Vanadium vacancies compared by density of states near the Fermi level, maximum atomic spin moment and outward shift of the neighbours

For 12 vanadium vacancies the table gives density of states near the Fermi level, maximum atomic spin moment and outward shift of the neighbours. The numbers were calculated with PBEsol, run in VASP 6.6.1.

```
crystal    crystal structure                                                               defect  DOS within 0.4 eV of the Fermi level (states/eV per atom)  max. spin moment of an atom (μB)  mean outward shift of neighbours (Å)
VCr2O4                spinel                                          V vacancy, cell of 27 atoms                                                       0.31                             2.909                                  0.13
NbV2WO8                 Cmm2                            V vacancy (site 1 of 2), cell of 23 atoms                                                       0.38                             1.454                                  0.12
TiVIn3Cu3               P4mm                                          V vacancy, cell of 31 atoms                                                       0.66                             1.317                                 -0.11
NbVO4                P-42_1m                                          V vacancy, cell of 23 atoms                                                       0.27                             1.213                                  0.17
TaNbV2O8                Cmm2                            V vacancy (site 2 of 2), cell of 23 atoms                                                       0.27                             1.206                                  0.18
NbV3O8                  Cmmm                            V vacancy (site 2 of 2), cell of 23 atoms                                                       0.34                             0.701                                  0.17
TiNb2VN4               P-3m1                                          V vacancy, cell of 31 atoms                                                       0.52                             0.636                                  0.07
VFe2Sn               Heusler                                          V vacancy, cell of 31 atoms                                                       0.84                             0.456                                  0.11
TaNbVN3                 P3m1                                          V vacancy, cell of 23 atoms                                                       0.36                             0.392                                  0.11
HfTiV2O8                Cmm2                            V vacancy (site 2 of 2), cell of 23 atoms                                                       0.15                             0.295                                  0.21
NbVC2                  P-6m2                                          V vacancy, cell of 35 atoms                                                       0.64                             0.000                                  0.21
VAlHN2                 P-6m2  V vacancy, +2% biaxial strain in the (0001) plane, cell of 34 atoms                                                       0.22                             0.000                                  0.36
```

A larger outward shift of the neighbours usually comes with a lower density of states near the Fermi level here, with some exceptions. The trend fails for the V vacancy in NbVC2 and the V vacancy in VCr2O4. The V vacancy in NbVC2 leads in outward shift of the neighbours, 0.21 Å to 0.13 Å, and yet its density of states near the Fermi level of 0.64 states/eV per atom is higher than the 0.31 states/eV per atom of the V vacancy in VCr2O4. The 6 crystals that contain oxygen have a mean density of states near the Fermi level of 0.29 states/eV per atom. For the others it is 0.54 states/eV per atom.